**Young's modulus, volume per atom, Debye temperature and density across crystals of three elements, calculated values**

The Young's modulus, volume per atom, Debye temperature and density of 12 crystals of three elements are tabulated below. I obtained them from calculations with PET-OMat-S, carried out in UPET.

| crystal | structure | Young's modulus (GPa) | volume per atom (Å³) | elastic Debye temperature (K) | density (g/cm³) |
|---|---|---|---|---|---|
| ZrVC2 | C2/m | 357.51 | 11.01 | 710.55 | 6.266 |
| ZrWN2 | Pmma | 398.62 | 11.25 | 554.51 | 11.180 |
| TaW3N4 | P-3m1 | 516.86 | 10.48 | 548.59 | 15.618 |
| NbCo6W | P-6m2 | 317.92 | 11.78 | 487.83 | 11.106 |
| Ta6CN2 | P-31c | 329.93 | 13.62 | 401.09 | 15.252 |
| NiCuRh | Imm2 | 184.78 | 12.39 | 378.68 | 10.056 |
| TaNb2P3 | C2/m | 146.07 | 16.26 | 347.26 | 7.825 |
| CuPSe | Pnma | 72.84 | 19.79 | 293.45 | 4.852 |
| In3AsP2 | Pmm2 | 74.64 | 27.48 | 270.31 | 4.848 |
| CsCuCl3 | cubic perovskite | 47.20 | 24.67 | 242.15 | 4.076 |
| Fe3GePb2 | P-6m2 | 92.65 | 18.10 | 240.54 | 10.006 |
| NaSrP | P4/nmm | 29.54 | 33.26 | 227.63 | 2.357 |

ZrVC2 has the highest Debye temperature in the table, at 710.55 K, and NaSrP the lowest Debye temperature, at 227.63 K. The data show an inverse link between Debye temperature and volume per atom, although some crystals may not follow it.

I find that In3AsP2 and Fe3GePb2 break the tendency. In3AsP2 has the higher Debye temperature (270.31 K to 240.54 K), while its volume per atom, 27.48 Å³, is larger than that of Fe3GePb2, 18.10 Å³. I split the table into the 3 crystals that contain tungsten and the remainder. The mean Debye temperature is 530.31 K in the first group and 345.74 K in the second.